# Calculated formation energy and lattice parameter a of crystals of space group F-43m that contain chlorine

The table below lists the formation energy and lattice parameter a of 11 crystals of space group F-43m that contain chlorine, all calculated with PET-OMat-S in UPET.

```
crystal,formation energy (eV/atom),a (Å)
CsRbAl2Cl6,-1.67,10.54
CsKAgSbCl6,-1.43,10.77
CsRbIn2Cl6,-1.61,11.13
RbKLiInCl6,-1.78,10.27
RbKInCuCl6,-1.48,10.19
RbKInAgCl6,-1.51,10.52
CsRbPtCl6,-1.45,10.41
CsRbSnCl6,-1.70,10.61
CsRbTl2Cl6,-1.47,11.29
CsRbInAgCl6,-1.54,10.61
RbKNaInCl6,-1.78,10.58
```

I could not find a clear connection between the lattice parameter a and the formation energy in these results. The mean formation energy is -1.49 eV/atom for the 3 crystals that contain silver and -1.62 eV/atom for all the others. Whether each of these crystals can be made is not something this type of calculation can show, and some of them exist only on paper.